We calculated the band gaps of 10 crystals of three elements with LDA in VASP 6.6.1, and the table collects the results. Before these calculations, the crystal structures had been relaxed with r2SCAN. The formula alone fixes the mean atomic mass, so this column is not a calculated result.

| crystal | mean atomic mass (u) | band gap (eV) |
|---|---|---|
| InSiPb (P6_3/mmc) | 117 | 0.00 |
| MgCdTe2 (P3m1) | 98 | 1.13 |
| TaNb2N3 (C2/m) | 68 | 0.00 |
| Ge4TeS3 (R-3m) | 64 | 0.00 |
| LaTaO4 (Cmc2_1) | 64 | 3.25 |
| Mg6PdSb (Amm2) | 47 | 0.00 |
| CaZnO2 (R3m) | 34 | 2.27 |
| ZrTiO4 (Pmma) | 34 | 1.94 |
| Y2Si2O7 (P2_1/c) | 31 | 4.80 |
| Ca2SiO4 (P-3m1) | 25 | 4.07 |

A mean band gap of 3.27 eV holds for the 5 crystals that contain oxygen, against 0.23 eV for the rest. Comparing any two crystals, the one with the larger band gap usually has the lower mean atomic mass. For MgCdTe2 and Ge4TeS3, the band gap is 1.13 eV and 0.00 eV, and the mean atomic mass is 98 u and 64 u. Here the crystal with the larger band gap has the higher mean atomic mass, against the tendency. Another exception is LaTaO4 compared with ZrTiO4. Although LaTaO4 has the larger band gap, 3.25 eV against 1.94 eV for ZrTiO4, it has a higher mean atomic mass: 64 u against 34 u.